### Table of band gaps for crystals that contain oxygen

We calculated the band gaps of 6 crystals that contain oxygen with PBE+D3(BJ). The calculations were run in SIESTA, and the results are collected in the table below. The crystal structures were relaxed beforehand with LDA, a different method from the one used for the values here. The mean atomic mass is given from the formula of each crystal. No calculation of the structure enters it.

| crystal | structure | band gap (eV) | mean atomic mass (u) |
|---|---|---|---|
| SiO2 | C222_1 | 6.1 | 20.0 |
| AlGaO3 | R3c | 4.2 | 28.9 |
| GeO2 | P3_221 | 3.5 | 34.9 |
| SiGeO4 | Pmn2_1 | 3.0 | 27.5 |
| Ga2O3 | C2/m | 2.5 | 37.5 |
| Ga2Cd3SnO8 | Cm | 0.6 | 51.7 |

The band gap ranges from 0.6 eV for Ga2Cd3SnO8 to 6.1 eV for SiO2. As a rule, crystals with a higher mean atomic mass have a smaller band gap, though the tendency is not strict. Compare AlGaO3 with SiGeO4: the mean atomic mass of AlGaO3 is higher (28.9 u against 27.5 u), while its band gap is larger (4.2 eV against 3.0 eV). This runs against the tendency. For the 3 crystals that contain gallium, the mean band gap comes to 2.4 eV. The remaining crystals give a mean of 4.2 eV.